**Summary of distance to the site's neighbours and change in volume per atom for point defects in crystals that contain sulfur**

Using GPAW with PBE+D3(BJ), we calculated the distance to the site's neighbours and change in volume per atom of 16 point defects in crystals that contain sulfur. The table summarizes the values.

```
crystal	crystal structure	defect	mean distance to neighbours (Å)	change in volume (%)
MoSeS	P3m1	8.33% V	2.362	-0.87
TiS2	CdI2 type	Ta-doped, cell of 27 atoms	2.439	0.87
W3SeS5	Cm	Ta-doped, cell of 27 atoms	2.464	-0.03
Ta2WMoS8	Pmm2	12.5% Cl	2.497	-0.10
GaS	P6_3/mmc	6.25% Cd	2.507	0.51
Ga4SeS3	P3m1	Cd-doped, cell of 32 atoms	2.510	0.10
GeSnS4	P3m1	Sb-doped, cell of 24 atoms	2.581	-0.12
W2SeS3	P3m1	16.7% Cl	2.582	1.00
Se5S	C2	Sb-doped, cell of 36 atoms	2.603	-0.80
Nb4Se5S3	P3m1	Br-doped, cell of 36 atoms	2.656	0.94
ZrHfS4	P-3m1	As-doped, cell of 36 atoms	2.666	-0.71
NbVW2S8	Pmm2	12.5% As	2.678	0.26
Hf2TeSe2S	P3m1	25% Cl	2.679	0.08
Ga2SeS	P3m1	I-doped, cell of 32 atoms	2.824	1.81
TaMoTe3S	P3m1	8.33% Bi	2.906	-0.38
ZrSeS	P3m1	Bi-doped, cell of 27 atoms	3.069	0.51
```

The change in volume per atom ranges from -0.87 % for MoSeS with 8.33% V to 1.81 % for I-doped Ga2SeS. The change in volume per atom does not follow the distance to the site's neighbours in any clear way across this set. Br-doped Nb4Se5S3 and As-doped ZrHfS4 have nearly the same distance to the site's neighbours (2.656 Å and 2.666 Å), yet their values of change in volume per atom differ clearly: 0.94 % and -0.71 %.